Using SevenNet at the SevenNet-l3i5 level, the Debye temperature and formation energy were worked out for 6 crystals that contain nitrogen, as the table shows.

| crystal | elastic Debye temperature (K) | formation energy (eV/atom) |
|---|---|---|
| Sc6AsN5 (P31m) | 376 | -1.54 |
| ZrHfTi2N4 (C2/m) | 588 | -1.73 |
| InN (rock salt) | 453 | 0.26 |
| TiSi2GeN4O2 (P1) | 575 | -1.42 |
| CdSnN2 (P3m1) | 305 | 0.34 |
| Al4P3N (P-43m) | 484 | -0.67 |

The formation energy and the Debye temperature tended to move in opposite directions in this table. A counterexample came from Al4P3N and Sc6AsN5: with -0.67 eV/atom the formation energy of Al4P3N was higher than the -1.54 eV/atom of Sc6AsN5, but its Debye temperature of 484 K was higher than 376 K. At one end of the range was CdSnN2, with a formation energy of 0.34 eV/atom. At the other was ZrHfTi2N4, with -1.73 eV/atom.